Listed here are 18 crystals of space group C2 that contain phosphorus with their longitudinal speed of sound, shear modulus and Poisson's ratio, all calculated with PET-OMat-S using UPET 0.3.1.

```
crystal	longitudinal speed of sound (km/s)	shear modulus (GPa)	Poisson's ratio
NaFeP2S7	3.4	8	0.28
Cd2Ge2BiAs2P	3.7	22	0.29
Al6Sb2As3P	5.5	35	0.26
Cd2Ge2Bi3P	2.9	13	0.35
Ta4As3P	5.2	100	0.27
Zn2Ge2As3P	4.9	40	0.23
TaNbP2	6.3	111	0.26
Al2Ga2SbAsP2	5.4	40	0.25
Zn2Sn2As3P	4.3	31	0.26
In4SbAsP2	4.0	25	0.28
Zn2Ge2Sb3P	4.1	28	0.26
Cd2Sn2As3P	3.9	23	0.29
Al6Sb2AsP3	5.9	37	0.27
Zn2Pb2As3P	3.6	25	0.29
Cd4P6ICl	3.9	22	0.27
KMnP2S7	3.2	7	0.28
Cd2Ge2Bi2AsP	3.2	16	0.33
Ta3Nb3PN5	6.9	168	0.25
```

Crystals with a higher shear modulus tend to have a higher longitudinal speed of sound as well. One departure from the tendency involves Ta4As3P and Al6Sb2AsP3. Although Ta4As3P has the higher shear modulus of the two, at 100 GPa against 37 GPa, its longitudinal speed of sound of 5.2 km/s is lower than the 5.9 km/s of Al6Sb2AsP3. In the series Zn2Ge2As3P 40 GPa, Zn2Sn2As3P 31 GPa, Zn2Pb2As3P 25 GPa, the shear modulus falls at each step down the group. Of the crystals listed, 3 contain tantalum. Their mean shear modulus is 126 GPa, compared with 25 GPa for the others.